### Calculated Fermi velocity and density of states near the Fermi level for crystals of space group P-3m1

The following table covers 12 crystals of space group P-3m1. It shows their calculated Fermi velocity and density of states near the Fermi level, obtained with PBE in FLEUR. A different method, PBEsol, was used to relax the structures first. One column needs no calculation at all. The mean atomic mass comes straight from the chemical formula.

| crystal | mean atomic mass (u) | mean Fermi velocity (×10⁵ m/s) | DOS within 0.2 eV of the Fermi level (states/eV per atom) |
|---|---|---|---|
| AlAuSn2 | 115.3 | 7.349 | 0.4 |
| MnHgTe2 | 127.7 | 3.695 | 0.5 |
| Zr2CN | 52.1 | 4.939 | 0.3 |
| TiMoN2 | 43.0 | 3.690 | 0.3 |
| ZnFeTe2 | 94.1 | 4.543 | 0.3 |
| Al2Ni | 37.6 | 5.985 | 0.4 |
| MnCdTe2 | 105.6 | 3.793 | 0.4 |
| MnZnTe2 | 93.9 | 4.113 | 0.5 |
| HfNbC2 | 73.9 | 5.324 | 0.3 |
| Zr2BC | 51.3 | 5.140 | 0.4 |
| InCu2Au | 109.7 | 9.216 | 0.3 |
| PdPtTe2 | 139.2 | 5.754 | 0.5 |

For the Fermi velocity, the two ends of the range are InCu2Au and TiMoN2. InCu2Au sits at the top with 9.216 ×10⁵ m/s, and TiMoN2 sits at the bottom with 3.690 ×10⁵ m/s. The mean atomic mass does not follow the Fermi velocity in any obvious way. Neither one rises or falls with the other across the table.